**Calculated band gap, ionisation energy and electron affinity of films that contain arsenic**

The table lists the band gap, ionisation energy and electron affinity of 14 films that contain arsenic. All values were calculated with WC in GPAW 26.7.0. The geometries used here come from an earlier relaxation with PBEsol.

```
crystal	crystal structure	film	band gap (eV)	ionisation energy (eV)	electron affinity (eV)
AgAsO2(001)	C2	6.3 Å	2.2	5.2	2.916
GaIn2As2P(010)	Cm	8.3 Å	1.2	5.0	3.780
Ga4SbAsN2(11-20)	–	7 Å, Sb at the surface	0.6	4.6	4.071
AlAs(10-10)	wurtzite	10.4 Å	1.5	5.4	3.882
In3SbAsP(100)	Imm2	10.9 Å	0.5	4.6	4.042
Al2Ga3AsP4(010)	Cm	3.9 Å	1.9	5.7	3.812
Ga3SbAsP(010)	Imm2	4.1 Å	0.9	4.7	3.752
Ga3InSbAs3(010)	Cm	10.4 Å	0.6	4.8	4.216
Ga2AsN(11-20)	–	7 Å, As at the surface	0.6	4.9	4.301
In2AsN(11-20)	R3m	5.8 Å	0.3	4.7	4.492
InAs(10-10)	wurtzite	14.9 Å	0.4	4.8	4.454
Ga3As2P(100)	Pmn2_1	5.9 Å	0.2	5.2	4.927
GaInAsP(010)	Pm	18.3 Å	0.9	5.0	4.103
SrCd2SbAs(11-20)	–	9 Å, As at the surface	0.5	3.8	3.306
```

In most cases, a larger band gap goes with a smaller electron affinity. One exception concerns GaInAsP(010) and SrCd2SbAs(11-20). Of the two, GaInAsP(010) has the larger band gap, at 0.9 eV compared with 0.5 eV. Its electron affinity of 4.103 eV is nevertheless larger than the 3.306 eV found for SrCd2SbAs(11-20). AlAs(10-10) likewise breaks the pattern relative to Ga3SbAsP(010). It has the larger band gap of the two, 1.5 eV compared with 0.9 eV. Its electron affinity is nonetheless larger, 3.882 eV compared with 3.752 eV. Across the table, the band gap is largest for AgAsO2(001) and smallest for Ga3As2P(100). The two values are 2.2 eV and 0.2 eV.